In what follows, 17 films with (100) faces are compared by their band gap, electron affinity and ionisation energy, all calculated with revPBE in GPAW. The crystal structures had been relaxed with PBE before these calculations.

```
crystal            crystal structure                    film  band gap (eV)  electron affinity (eV)  ionisation energy (eV)
AlGa2P2N(100)                   Imm2                   5.5 Å           0.35                    4.60                   4.944
Ga3As2P(100)                    Imm2                   6.0 Å           0.45                    4.55                   5.003
Hg5Te3Se2(100)                    C2                  15.4 Å           0.50                    4.75                   5.248
AlGa4P5(100)                    Imm2                   5.8 Å           0.58                    4.85                   5.432
Al4Ga2Sb3As3(100)                  –  8 Å, Sb at the surface           0.63                    3.93                   4.561
Pb5Te2Se3(100)                  C2/m                  12.9 Å           0.69                    3.67                   4.362
SnPb4Te4Se(100)                 Imm2                   4.6 Å           1.05                    3.24                   4.296
ZnGeN2(100)                   Pna2_1                   8.3 Å           1.12                    4.31                   5.434
Al2GaAs3(100)                      –  8 Å, As at the surface           1.19                    3.99                   5.178
GaPSe4(100)                      I-4                  12.0 Å           1.32                    4.09                   5.411
Al4GaAs2P3(100)                 Imm2                   7.9 Å           1.39                    4.08                   5.463
GeO2(100)                       Pbcn                   6.6 Å           1.94                    6.34                   8.272
TiO2(100)                       Pbcn                   9.2 Å           2.43                    5.21                   7.638
Li3AgBrCl3(100)                 I4mm                  12.9 Å           2.69                    2.97                   5.662
ZrO2(100)                   P4_2/nmc                   7.2 Å           3.56                    2.31                   5.873
HfO2(100)                     Pca2_1                   5.3 Å           4.21                    2.89                   7.101
Al2O3(100)                      C2/m                  17.4 Å           4.33                    2.37                   6.704
```

With 4.33 eV, Al2O3(100) has the largest band gap in the table, and AlGa2P2N(100) has the smallest, at 0.35 eV. Broadly, the ionisation energy and the band gap move in the same direction: the higher the one, the larger the other, with some exceptions. An exception appears with Ga3As2P(100) and SnPb4Te4Se(100). Although Ga3As2P(100) has the higher ionisation energy (5.003 eV against 4.296 eV), its band gap of 0.45 eV is smaller than the 1.05 eV of SnPb4Te4Se(100). In the comparison of Hg5Te3Se2(100) with Pb5Te2Se3(100), the tendency is also broken. Here Hg5Te3Se2(100) shows the higher ionisation energy, 5.248 eV as opposed to 4.362 eV, but a band gap of 0.50 eV that is smaller than the 0.69 eV of Pb5Te2Se3(100).